**Calculated work function, surface energy and mean nearest-neighbour distance of films with (11-20) faces**

For 19 films with (11-20) faces, the work function, surface energy and mean nearest-neighbour distance were calculated with PBEsol using GPAW. The results are given in the table below.

```
crystal           crystal structure   film  work function (eV)  surface energy (J/m²)  mean nearest-neighbour distance (Å)
Tl(11-20)                       hcp  8.6 Å               3.643                    0.4                               3.2726
Sn2PbSe3(11-20)               P-3m1  6.4 Å               4.149                    0.5                               2.8783
CdSn2As2(11-20)                R-3m  8.1 Å               4.556                    0.6                               2.6907
In2AsP(11-20)                  R-3m  7.8 Å               4.790                    0.7                               2.6392
IrRu(11-20)                    R-3m  5.4 Å               4.890                    3.4                               2.5371
Al3NiCu(11-20)                 P3m1  4.1 Å               4.691                    1.6                               2.4241
Al3CoCu(11-20)                 P3m1  6.1 Å               4.729                    1.8                               2.4072
TiP(11-20)                 P6_3/mmc  3.5 Å               4.976                    1.5                               2.3777
Al2Co(11-20)                  P-3m1  4.1 Å               4.249                    1.8                               2.3772
CoNiSi3Ge(11-20)                R3m  5.7 Å               4.883                    1.6                               2.3192
Co2NiSiGe(11-20)               P3m1  7.6 Å               4.902                    2.0                               2.3059
TaMoC2(11-20)                 P-6m2  8.9 Å               4.120                    3.3                               2.1090
YB2(11-20)                   P6/mmm  8.2 Å               3.077                    2.3                               2.0345
LuB2(11-20)                  P6/mmm  9.6 Å               3.464                    2.8                               2.0256
NbAlN2(11-20)                  R-3m  5.8 Å               3.965                    3.0                               1.9823
MoB2(11-20)                  P6/mmm  4.5 Å               5.256                    2.6                               1.9336
ZrSiC2(11-20)                   R3m  4.9 Å               3.646                    1.8                               1.9300
SiPbC2(11-20)                   R3m  5.1 Å               4.789                    1.2                               1.8602
SiC(11-20)                     P3m1  9.3 Å               4.817                    2.7                               1.7366
```

A comparison of the work function with the mean nearest-neighbour distance revealed no systematic connection for these crystals.